The electron affinity, band gap and ionisation energy listed here for 15 films that contain sulfur are calculated values. We obtained them with LDA in GPAW. Before these calculations, all structures had been relaxed with PBE.

| crystal | crystal structure | film | electron affinity (eV) | band gap (eV) | ionisation energy (eV) |
|---|---|---|---|---|---|
| Zn3TeSeS(010) | Cm | 4.1 Å | 3.34 | 2.651 | 5.99 |
| MgZnSeS(11-20) | P3m1 | 4.0 Å | 3.64 | 2.945 | 6.59 |
| NaS(10-10) | P-62m | 17.7 Å | 3.75 | 0.205 | 3.95 |
| SnPb2SeS2(11-20) | P3m1 | 8.5 Å | 3.75 | 0.956 | 4.71 |
| Pb5Se3S2(110) | C2/m | 8.2 Å | 3.79 | 0.975 | 4.76 |
| ZnS(110) | zinc blende | 7.7 Å | 4.08 | 2.229 | 6.31 |
| Pb5TeS4(100) | C2/m | 12.4 Å | 4.13 | 0.713 | 4.85 |
| Ge3TeSeS(010) | Cm | 8.0 Å | 4.13 | 0.948 | 5.08 |
| GeSnTeS(11-20) | R3m | 8.3 Å | 4.21 | 0.826 | 5.04 |
| CdS(110) | zinc blende | 4.2 Å | 4.31 | 1.932 | 6.24 |
| ZnHg2SeS2(11-20) | P3m1 | 4.2 Å | 4.35 | 1.609 | 5.96 |
| Cd3Te2S(100) | I-4m2 | 9.1 Å | 4.52 | 1.059 | 5.58 |
| Sr3Cd3Ge3Te8S4(100) | – | 13 Å, S at the surface | 4.85 | 0.724 | 5.57 |
| Zr2SO3(010) | – | 10 Å, S at the surface | 5.13 | 2.087 | 7.22 |
| ScInS3(010) | Cm | 7.6 Å | 5.21 | 1.297 | 6.51 |

As a rule, the band gap is larger where the ionisation energy is higher. This is a tendency, not a strict law. Compare Sr3Cd3Ge3Te8S4(100) with Pb5Se3S2(110). Although Sr3Cd3Ge3Te8S4(100) has the higher ionisation energy (5.57 eV, against 4.76 eV), its band gap of 0.724 eV is smaller than the 0.975 eV of Pb5Se3S2(110). The 4 crystals that contain zinc have a mean band gap of 2.358 eV. The others have a mean of 1.066 eV. Of the crystals listed, MgZnSeS(11-20) has the largest band gap (2.945 eV) and NaS(10-10) the smallest (0.205 eV).